Change in volume per atom and distance to the site's neighbours for a set of indium-doped crystals that contain tellurium

Unnamed-code calculations at the PBEsol level gave the change in volume per atom and distance to the site's neighbours of 12 indium-doped crystals that contain tellurium shown in the table.

```
crystal      crystal structure                      defect  change in volume (%)  mean distance to neighbours (Å)
Sn3PbTe4                  Cmmm  In-doped, cell of 32 atoms                  -0.5                             3.12
Sn2Pb4Te5Se               P3m1  In-doped, cell of 36 atoms                  -0.4                             3.08
GeSn4Te5                    I4  In-doped, cell of 40 atoms                  -0.1                             3.15
GaTe                 rock salt  In-doped, cell of 54 atoms                   0.7                             2.98
MgAg2SnTe4               I-42m  In-doped, cell of 40 atoms                   0.8                             2.84
ZnCd5Te5S                 P3m1  In-doped, cell of 36 atoms                   0.9                             2.79
MgTe                       R3m  In-doped, cell of 42 atoms                   1.0                             2.96
Cd4Te3Se                    Pm  In-doped, cell of 32 atoms                   1.1                             2.84
MgZnCd2TeS3                 Pm  In-doped, cell of 32 atoms                   1.2                             2.66
Cu2HgSiTe4               I-42m  In-doped, cell of 40 atoms                   1.3                             2.77
Zn7TeSe2S4                 R3m  In-doped, cell of 42 atoms                   2.1                             2.67
Zn2CdTe3                P6_3mc  In-doped, cell of 36 atoms                   2.2                             2.89
```

For most crystals in the table, a larger change in volume per atom corresponds to a smaller distance to the site's neighbours. One exception is In-doped Zn2CdTe3. Its change in volume per atom is larger than that of In-doped ZnCd5Te5S (2.2 % against 0.9 %), but its distance to the site's neighbours, 2.89 Å, is larger than that of In-doped ZnCd5Te5S, 2.79 Å. The 4 crystals that contain tin have a mean change in volume per atom of 0.0 %. For the others, the mean is 1.3 %.